**Calculated mean nearest-neighbour distance, density of states near the Fermi level and Fermi velocity of crystals that contain copper**

In VASP, with PBEsol, the mean nearest-neighbour distance, density of states near the Fermi level and Fermi velocity were calculated for 12 crystals that contain copper, and the table reports the results. Unlike the other columns, the mean atomic mass comes from the formula rather than from the calculations.

| crystal | structure | mean atomic mass (u) | mean nearest-neighbour distance (Å) | DOS within 0.2 eV of the Fermi level (states/eV per atom) | mean Fermi velocity (×10⁵ m/s) |
|---|---|---|---|---|---|
| Ti2CoCu | Pm | 54.6 | 2.526 | 0.96 | 2.300 |
| Fe2NiCu | R-3m | 58.5 | 2.478 | 0.85 | 3.307 |
| Co2NiCu | Cmmm | 60.0 | 2.427 | 1.18 | 2.590 |
| AlCuPd2 | P4/mmm | 75.8 | 2.619 | 0.18 | 7.121 |
| NiCuRu2 | R3m | 81.1 | 2.530 | 1.13 | 3.324 |
| Cu2Sn | I4/mmm | 81.9 | 2.607 | 0.26 | 11.085 |
| AlCu2Pt | P2/m | 87.3 | 2.580 | 0.33 | 6.616 |
| CuSn | P4/nmm | 91.1 | 2.659 | 0.41 | 9.271 |
| TiCu2Au | F-43m | 93.0 | 2.629 | 0.78 | 3.270 |
| Cu3Au | Pmm2 | 96.9 | 2.571 | 0.31 | 8.527 |
| AlCuAgPt | Pmmm | 98.4 | 2.636 | 0.37 | 7.050 |
| LaCu | CsCl type | 101.2 | 3.109 | 1.05 | 4.616 |

- In general, a higher mean atomic mass goes with a larger mean nearest-neighbour distance in this table.
- Compare Cu3Au and AlCuPd2. Although the mean atomic mass of Cu3Au is higher (96.9 u against 75.8 u), its mean nearest-neighbour distance (2.571 Å) is smaller than the 2.619 Å of AlCuPd2.
- Among these crystals, LaCu has the largest mean nearest-neighbour distance, at 3.109 Å, while Co2NiCu has the smallest, at 2.427 Å.